# Crystals of space group P4/mmm, calculated effective electron mass, effective hole mass and formation energy

We ran PBE calculations in GPAW for 6 crystals of space group P4/mmm and report their effective electron mass, effective hole mass and formation energy in the following table. Unlike the other columns, the mean atomic mass is simply worked out from the formula.

| crystal | electron mass (mₑ) | mean atomic mass (u) | hole mass (mₑ) | formation energy (eV/atom) |
|---|---|---|---|---|
| HfTi2Ge3O9 | 0.27 | 42.4 | 1.61 | -1.99 |
| Mg4Te2SeS | 0.25 | 57.9 | 0.50 | -0.99 |
| HfTiPb2O6 | 0.28 | 73.7 | 0.46 | -2.35 |
| ZrPbSeO2 | 0.14 | 81.9 | 0.18 | -1.85 |
| Cs2Sn2IBrCl4 | 0.12 | 85.2 | 0.09 | -1.39 |
| Ba2Sr2TeSe3 | 0.39 | 101.8 | 0.42 | -1.94 |

As a rule, the formation energy tends to be lower where the effective electron mass is larger. An example that does not fit is Mg4Te2SeS, whose effective electron mass (0.25 mₑ) is larger than that of ZrPbSeO2 (0.14 mₑ), although its formation energy (-0.99 eV/atom) is higher than that of ZrPbSeO2 (-1.85 eV/atom).